## Calculated maximum atomic spin moment and volume per atom for crystals that contain iron

Here we have 7 crystals that contain iron, and for each one the table lists the maximum atomic spin moment and volume per atom, which we calculated with PBE in VASP.

| crystal | max. spin moment of an atom (μB) | volume per atom (Å³) |
|---|---|---|
| CrFe (CsCl type) | 1.3 | 11.3 |
| Fe5Co2Ni2Pd (P4/mmm) | 2.9 | 12.0 |
| InFe2Co4Pb (R-3m) | 2.9 | 13.8 |
| Fe2NiCuPt4 (P4/mmm) | 3.2 | 13.9 |
| RbFeF3 (cubic perovskite) | 3.6 | 15.0 |
| Al5Fe2Ge5 (Cmcm) | 0.9 | 16.1 |
| Sr3Al4Fe4 (I-43m) | 1.9 | 21.3 |

If you try to match volume per atom against maximum atomic spin moment, nothing systematic comes out here. Among these crystals, Sr3Al4Fe4 has the largest volume per atom, 21.3 Å³, while CrFe has the smallest, 11.3 Å³.